Table of calculated defect formation energy, maximum shift of a host atom and outward shift of the neighbours for strontium vacancies

This section reports calculated defect formation energy, maximum shift of a host atom and outward shift of the neighbours for 13 strontium vacancies. All values were obtained with PET-OMAD-S as implemented in UPET.

| crystal | crystal structure | defect | defect formation energy (eV) | max. shift of a host atom (Å) | mean outward shift of neighbours (Å) |
|---|---|---|---|---|---|
| SrPd2 | cubic Laves | Sr vacancy, cell of 23 atoms | 2.18 | 0.5 | -0.055 |
| Sr3Ir2O7 | Ccce | Sr vacancy (8-fold site), cell of 47 atoms | 5.74 | 0.4 | 0.107 |
| Sr3Zn4Sb4 | Immm | Sr vacancy (17-fold site), cell of 32 atoms | 2.02 | 0.3 | -0.068 |
| SrPtSi | P2_13 | Sr vacancy, cell of 23 atoms | 3.00 | 0.1 | -0.015 |
| SrSi2 | P4_132 | Sr vacancy, cell of 23 atoms | 2.53 | 0.1 | 0.027 |
| SrZn2Sb2 | P-3m1 | Sr vacancy, cell of 29 atoms | 3.43 | 0.1 | -0.100 |
| Sr2TiTaO6 | P4/mmm | Sr vacancy, cell of 29 atoms | 2.68 | 0.1 | 0.065 |
| SrCd | CsCl type | Sr vacancy, cell of 31 atoms | 2.00 | 0.1 | 0.045 |
| SrGe2 | CdI2 type | Sr vacancy, cell of 26 atoms | 0.73 | 0.1 | -0.013 |
| SrZrAs2 | R-3m | Sr vacancy, cell of 27 atoms | 4.02 | 0.1 | -0.028 |
| Sr2TaAlO6 | Fm-3m | Sr vacancy, cell of 39 atoms | 8.13 | 0.1 | 0.069 |
| SrCuP | P6_3/mmc | Sr vacancy, cell of 23 atoms | 3.68 | 0.1 | -0.010 |
| SrHfB2C2 | P-3m1 | Sr vacancy, cell of 23 atoms | -0.85 | 0.0 | -0.004 |

The defect formation energy ranges from -0.85 eV for the Sr vacancy in SrHfB2C2 to 8.13 eV for the Sr vacancy in Sr2TaAlO6. Sorting the crystals by defect formation energy does not bring out any consistent trend in the outward shift of the neighbours. Among the crystals in the table, 3 contain oxygen. Their mean defect formation energy is 5.52 eV, while that of the rest is 2.27 eV.